**Effective hole mass and band gap of crystals that contain zirconium**

Below are effective hole mass and band gap for 6 crystals that contain zirconium. The values come from PW91 calculations run in FLEUR. All crystals were relaxed with PBEsol first. The formula alone gives the mean atomic mass. It is not an output of the calculations.

```
crystal        structure  hole mass (mₑ)  mean atomic mass (u)  band gap (eV)
ZrSnO4              Cmmm           1.620                 45.66            2.2
Lu2Zr2O7           Fd-3m           1.227                 58.58            2.1
ZrSiO4              Cmmm           1.691                 30.55            1.5
ZrPtGe      half-Heusler           0.390                119.64            1.3
ZrSiC2            P6_3mc           0.221                 35.83            0.7
ZrTiPd2Sn2         P-4m2           0.761                 98.23            0.5
```

The effective hole mass ranges from 0.221 mₑ for ZrSiC2 to 1.691 mₑ for ZrSiO4. The table shows a tendency: a larger band gap goes mostly with a larger effective hole mass. The tendency does not always hold. For ZrSnO4, the band gap is larger than for ZrSiO4 (2.2 eV against 1.5 eV), and still its effective hole mass is smaller (1.620 mₑ against 1.691 mₑ). Split the table into the 3 crystals that contain oxygen and the rest. The mean effective hole mass is 1.513 mₑ in the first group and 0.457 mₑ in the second.